Calculated data: density, formation energy and minimum direct gap of 16 crystals of space group Pm. Method: LDA. Program: SIESTA. The mean atomic mass is given for reference. It follows directly from the formula.

| crystal | mean atomic mass (u) | density (g/cm³) | formation energy (eV/atom) | minimum direct gap (eV) |
|---|---|---|---|---|
| Ta3NbO10 | 56.84 | 7.0 | -3.203 | 2.36 |
| TaV2SbO10 | 40.33 | 5.3 | -2.436 | 1.56 |
| Be3CdO4 | 25.43 | 4.6 | -2.376 | 1.87 |
| WSnO5 | 54.65 | 7.0 | -2.197 | 0.79 |
| ZrHf3Se2S6 | 81.42 | 6.4 | -1.757 | 0.36 |
| Li2H2SO | 10.66 | 1.8 | -1.345 | 3.18 |
| Mo4SeS7 | 57.27 | 5.5 | -1.198 | 1.31 |
| W4SeS7 | 86.56 | 8.3 | -1.108 | 1.36 |
| AlGaIn2N4 | 47.80 | 6.2 | -0.805 | 0.85 |
| Zn5HgS6 | 59.99 | 5.0 | -0.716 | 1.48 |
| ZnCd2HgS4 | 77.38 | 5.6 | -0.645 | 0.86 |
| Pb4TeSeS2 | 137.44 | 8.0 | -0.543 | 0.42 |
| Ge3SnSe3S | 75.70 | 5.6 | -0.339 | 0.74 |
| W2Mo2Te6SeS | 119.68 | 8.6 | -0.284 | 0.80 |
| Zn5HgTe6 | 107.76 | 6.2 | -0.184 | 0.78 |
| Ge2Sb4Te7Se | 114.61 | 6.5 | -0.130 | 0.28 |

There is a tendency here. Crystals with a higher density usually have a higher mean atomic mass. An example that breaks the trend is WSnO5, whose density of 7.0 g/cm³ is higher than the 5.6 g/cm³ of ZnCd2HgS4, but whose mean atomic mass of 54.65 u is lower than the 77.38 u of ZnCd2HgS4. Density is mean atomic mass over volume per atom. ZnCd2HgS4 has the heavier atoms, but its volume per atom of 22.88 Å³ exceeds the 12.93 Å³ of WSnO5 by enough to make it less dense. The mean density is 8.0 g/cm³ over the 3 crystals that contain tungsten. Over the others it is 5.7 g/cm³. For density, the top value is 8.6 g/cm³, for W2Mo2Te6SeS. The bottom value is 1.8 g/cm³, for Li2H2SO.